# Listing of effective electron mass and minimum direct gap for crystals that contain oxygen

Runs with LAK in VASP 6.6.1 give the effective electron mass and minimum direct gap of 10 crystals that contain oxygen shown below. The geometries are those relaxed beforehand with PBEsol.

```
crystal,structure,electron mass (mₑ),minimum direct gap (eV)
Si2CO6,C2,0.5,7.235
Ca2ZrSnO6,Amm2,0.4,4.060
TiSnPb2O6,Pmm2,0.7,3.028
ZrSnPb2O6,Amm2,0.3,2.963
ZrTiO4,R-3m,1.1,2.386
Sr2TiPbO6,I4/m,0.4,2.319
CaLi2PbO4,I-42m,0.6,2.223
SnPbBi2O6,R-3,0.6,2.042
Sr2TiPbO6,P4mm,0.4,2.041
Au2GeO2,C2/c,0.7,1.349
```

Knowing the effective electron mass of a crystal here says little about its minimum direct gap. Of all entries, ZrTiO4 has the largest effective electron mass, 1.1 mₑ, and ZrSnPb2O6 the smallest, 0.3 mₑ.